Table of band gaps for crystals that contain iodine

Calculated values of band gaps for 14 crystals that contain iodine follow. Method: r2SCAN, program: GPAW 26.7.0. The calculations used structures previously relaxed with PBEsol. Mean atomic mass comes from the formula, not from the calculations.

| crystal | structure | band gap (eV) | mean atomic mass (u) |
|---|---|---|---|
| AuP2I | Pmma | 0.000 | 96 |
| AgI | zinc blende | 1.800 | 117 |
| InTlAg2I4 | I422 | 1.099 | 130 |
| CsRbGe2I6 | Pm | 2.367 | 113 |
| CsI | rock salt | 4.601 | 130 |
| InCuI4 | R-3m | 0.000 | 114 |
| TlAgI2 | I4/mcm | 1.649 | 142 |
| Cs3Rb3IBr2Cl3 | Cmm2 | 5.037 | 87 |
| AuPTeI | Pmc2_1 | 0.000 | 121 |
| AuTe2I | Pmma | 0.000 | 145 |
| Na3IO | Pm-3m | 2.815 | 42 |
| BaI2 | Pnma | 3.692 | 130 |
| K3IO | Pm-3m | 1.651 | 52 |
| RbSr2AsI2 | P-6m2 | 1.183 | 98 |

Knowing the mean atomic mass of an entry says little about its band gap in this table. Averaged over the 3 crystals that contain caesium, the band gap is 4.002 eV. The remaining entries average 1.263 eV. CsRbGe2I6: mean atomic mass 113 u, band gap 2.367 eV. InCuI4: mean atomic mass 114 u, band gap 0.000 eV. Close in mean atomic mass, far apart in band gap.

Whether every crystal here can actually be made is not settled by these calculations, and some are known only on paper.